**Crystals of space group P4/mmm compared by density of states at the Fermi level and density of states near the Fermi level**

We calculated the density of states at the Fermi level and density of states near the Fermi level of 7 crystals of space group P4/mmm with PBE, running the calculations in CP2K 2026.2. The table gathers the results. The geometry of each crystal comes from an earlier relaxation with PBEsol, a separate method. Unlike the other values, the mean atomic mass is simply worked out from the formula of each crystal.

```json
[
  {"crystal": "ZrVC2", "DOS at the Fermi level (states/eV per atom)": 0.479, "mean atomic mass (u)": 41.55, "DOS within 0.2 eV of the Fermi level (states/eV per atom)": 0.471},
  {"crystal": "La2ScTiO6", "DOS at the Fermi level (states/eV per atom)": 0.355, "mean atomic mass (u)": 46.66, "DOS within 0.2 eV of the Fermi level (states/eV per atom)": 0.326},
  {"crystal": "Ti2CN", "DOS at the Fermi level (states/eV per atom)": 0.309, "mean atomic mass (u)": 30.44, "DOS within 0.2 eV of the Fermi level (states/eV per atom)": 0.309},
  {"crystal": "La2TiGaO6", "DOS at the Fermi level (states/eV per atom)": 0.300, "mean atomic mass (u)": 49.14, "DOS within 0.2 eV of the Fermi level (states/eV per atom)": 0.284},
  {"crystal": "NbPb2BiO6", "DOS at the Fermi level (states/eV per atom)": 0.188, "mean atomic mass (u)": 81.23, "DOS within 0.2 eV of the Fermi level (states/eV per atom)": 0.194},
  {"crystal": "TaPb2BiO6", "DOS at the Fermi level (states/eV per atom)": 0.161, "mean atomic mass (u)": 90.03, "DOS within 0.2 eV of the Fermi level (states/eV per atom)": 0.178},
  {"crystal": "VPb2BiO6", "DOS at the Fermi level (states/eV per atom)": 0.089, "mean atomic mass (u)": 77.03, "DOS within 0.2 eV of the Fermi level (states/eV per atom)": 0.100}
]
```

Without any exception, a crystal that comes before another in density of states at the Fermi level also comes before it in density of states near the Fermi level. Going down a group for one element does not always move the density of states at the Fermi level one way, as VPb2BiO6 0.089 states/eV per atom, NbPb2BiO6 0.188 states/eV per atom, TaPb2BiO6 0.161 states/eV per atom shows. Start by finding the ends of the range. ZrVC2 has the highest density of states at the Fermi level in the table, 0.479 states/eV per atom, and VPb2BiO6 has the lowest density of states at the Fermi level, 0.089 states/eV per atom. If we take only the crystals that contain lead, there are 3 of them, and their mean density of states at the Fermi level is 0.146 states/eV per atom. The remaining ones come to 0.361 states/eV per atom. Calculations like these do not tell us whether all of these crystals can actually be made. Some of them exist only on paper.